For 8 crystals that contain cadmium, we report the density and volume per atom as obtained from calculations with SevenNet-l3i5, run in SevenNet 0.13.0. The mean atomic mass is included for reference and comes from the formula, not from the calculations.

```
crystal	structure	density (g/cm³)	volume per atom (Å³)	mean atomic mass (u)
Mg3Zn2CdO6	P3m1	4.4	13.04	34.3
MgZnCdO3	P-3m1	6.2	11.10	41.7
BeCd3O4	P3m1	5.8	14.57	51.3
Zn3CdSe2S2	P3m1	4.7	23.31	66.3
CdSe	rock salt	6.7	23.76	95.7
ZnCd2Pt	P4/mmm	11.0	18.28	121.3
CdPtPb	half-Heusler	11.5	24.84	171.6
CdAu10Sn	C2	16.2	18.81	183.4
```

Among the crystals listed, the highest density belongs to CdAu10Sn (16.2 g/cm³) and the lowest density to Mg3Zn2CdO6 (4.4 g/cm³). In general, the density follows the mean atomic mass: where the mean atomic mass is higher, the density is usually higher too. An example that runs the other way is Zn3CdSe2S2, whose mean atomic mass of 66.3 u is higher than the 41.7 u of MgZnCdO3, while its density, 4.7 g/cm³, is lower than the 6.2 g/cm³ found for MgZnCdO3. Although the atoms of Zn3CdSe2S2 are heavier on average than those of MgZnCdO3, Zn3CdSe2S2 has the lower density. Density is the mean atomic mass divided by the volume per atom, and the volume per atom of Zn3CdSe2S2, 23.31 Å³, is larger than the 11.10 Å³ of MgZnCdO3, which is enough to explain the result. The mean density is 5.5 g/cm³ among the 3 crystals that contain oxygen and 10.0 g/cm³ among the rest. Not every crystal here is known to be makeable, since calculations of this kind do not settle that question, and some exist only on paper.